The 13 crystals of space group P4/mmm in the table below are compared by their formation energy and density, which were computed with VASP 6.6.1 at the PBEsol level.

| crystal | formation energy (eV/atom) | density (g/cm³) |
|---|---|---|
| Zr2NiAg | -0.1995 | 8.3 |
| TiRuCN | -0.2777 | 7.5 |
| CrTeO6 | -0.9859 | 4.5 |
| HfNiPb5 | 0.2231 | 12.2 |
| ScVCd2O6 | -1.8819 | 5.9 |
| LaTa2AgO7 | -2.5928 | 7.5 |
| La6ZnGeC2 | -0.1990 | 6.3 |
| Ti2NiMo | -0.2852 | 7.3 |
| HgPbBi2 | 0.0376 | 12.0 |
| NaYSn2O6 | -2.1003 | 5.8 |
| SrCaZrSnO6 | -2.7769 | 5.3 |
| KNaNb2O6 | -2.6125 | 4.6 |
| Ti2SnPbS6 | -0.7667 | 4.9 |

The formation energy and the density appear to be linked, since a higher formation energy generally comes with a higher density in this set. Ti2SnPbS6 does not follow this trend, however: its formation energy is higher than that of LaTa2AgO7 (-0.7667 eV/atom against -2.5928 eV/atom), yet its density, 4.9 g/cm³, is lower than the 7.5 g/cm³ of LaTa2AgO7. This is not the only exception, as the values for CrTeO6 and SrCaZrSnO6 show too: at -0.9859 eV/atom, the formation energy of CrTeO6 is higher than the -2.7769 eV/atom of SrCaZrSnO6, but the density of CrTeO6, 4.5 g/cm³, is lower than the 5.3 g/cm³ of SrCaZrSnO6. If the table is split into the 3 crystals that contain lead and the others, the mean density is 9.7 g/cm³ for the first group and 6.3 g/cm³ for the second.